### Crystals of space group P4mm that contain platinum: lattice parameter a and longitudinal speed of sound

For 9 crystals of space group P4mm that contain platinum we calculated the lattice parameter a and longitudinal speed of sound with MACE-MPA-0, using MACE 0.3.16, and collected the results in the table below.

<table>
<tr><th>crystal</th><th>a (Å)</th><th>longitudinal speed of sound (km/s)</th></tr>
<tr><td>Al2CoPt3</td><td>2.855</td><td>4.2</td></tr>
<tr><td>Pt2SiGe</td><td>3.481</td><td>4.4</td></tr>
<tr><td>Fe2Pd3Pt3</td><td>3.906</td><td>4.8</td></tr>
<tr><td>MnFeCoPt</td><td>2.837</td><td>4.8</td></tr>
<tr><td>Fe2Co3Pt3</td><td>3.812</td><td>5.0</td></tr>
<tr><td>Fe2Ni3Pt3</td><td>3.805</td><td>5.1</td></tr>
<tr><td>CoNiPtRu</td><td>2.656</td><td>5.2</td></tr>
<tr><td>FeCo2Ni4Pt</td><td>3.608</td><td>5.6</td></tr>
<tr><td>MnCoNi9Pt</td><td>3.587</td><td>5.8</td></tr>
</table>

The longitudinal speed of sound ranges from 4.2 km/s for Al2CoPt3 to 5.8 km/s for MnCoNi9Pt. In this table the longitudinal speed of sound and the lattice parameter a show no clear relation. Averaging the longitudinal speed of sound over the 4 crystals that contain nickel gives 5.4 km/s. The same average over the other crystals gives 4.6 km/s.